### Table of minimum optical phonon frequency and volume per atom for crystals of space group R3m

The minimum optical phonon frequency and volume per atom of 10 crystals of space group R3m are given below. These values come from calculations with SevenNet-l3i5 in SevenNet 0.13.0. Note on the mass column: it comes from the formula alone, not from the calculations.

```
crystal      min. optical phonon at Γ (cm⁻¹)  mean atomic mass (u)  volume per atom (Å³)
AlAuHgO4                              -141.4                 69.79                13.049
Mg2CoGeO4                              -83.0                 30.52                10.458
Mg2CuGeO4                              -74.7                 31.10                10.537
Pt2Ru2SiGe                              51.7                115.50                15.963
Zn7SeS6                                 33.2                 52.07                20.717
TaCrCN                                 -90.1                 64.74                10.082
NiCu2Ag3Sb2                            -40.3                 94.11                17.314
GaAlSb2                                 43.6                 85.06                29.953
Al2Cd4CuIr                             -26.7                 94.92                19.654
CaZrNi2Sb2                              84.6                 82.03                20.664
```

The minimum optical phonon frequency ranges from -141.4 cm⁻¹ for AlAuHgO4 to 84.6 cm⁻¹ for CaZrNi2Sb2. So CaZrNi2Sb2 has the highest value, and AlAuHgO4 has the lowest. Next we compare the volume per atom with the minimum optical phonon frequency. Crystals with a larger volume per atom mostly have a higher minimum optical phonon frequency as well. AlAuHgO4 and Mg2CoGeO4 run against this tendency. Although AlAuHgO4 has the larger volume per atom (13.049 Å³, compared with 10.458 Å³ for Mg2CoGeO4), its minimum optical phonon frequency of -141.4 cm⁻¹ is lower than the -83.0 cm⁻¹ of Mg2CoGeO4. The mean minimum optical phonon frequency depends on the group. It is -99.7 cm⁻¹ for the 3 crystals that contain oxygen. It is 8.0 cm⁻¹ for those that do not. Look at the signs of the phonon frequencies in the table. A negative value marks an imaginary frequency. Such a frequency tells us that this form of the structure is not stable.